The following values of lattice parameter a and bulk modulus were calculated for 9 crystals of space group P2_13 with PBE, using the unnamed code.

```
crystal  a (Å)  bulk modulus (GPa)
CoSi      4.43                 219
FeSi      4.45                 218
MnSi      4.52                 207
RuSi      4.74                 207
IrSi      4.77                 247
AlRu      4.83                 189
PdSi      4.88                 148
RuGe      4.89                 171
ZrTeO     6.09                 110
```

IrSi shows the highest bulk modulus, 247 GPa, while ZrTeO shows the lowest bulk modulus, 110 GPa. In most cases, a higher bulk modulus goes with a smaller lattice parameter a. The tendency does not hold for IrSi and FeSi. Although IrSi has the higher bulk modulus, 247 GPa compared with 218 GPa, its lattice parameter a of 4.77 Å is larger than the 4.45 Å of FeSi. The mean bulk modulus is 208 GPa among the 6 crystals that contain silicon and 157 GPa among the others.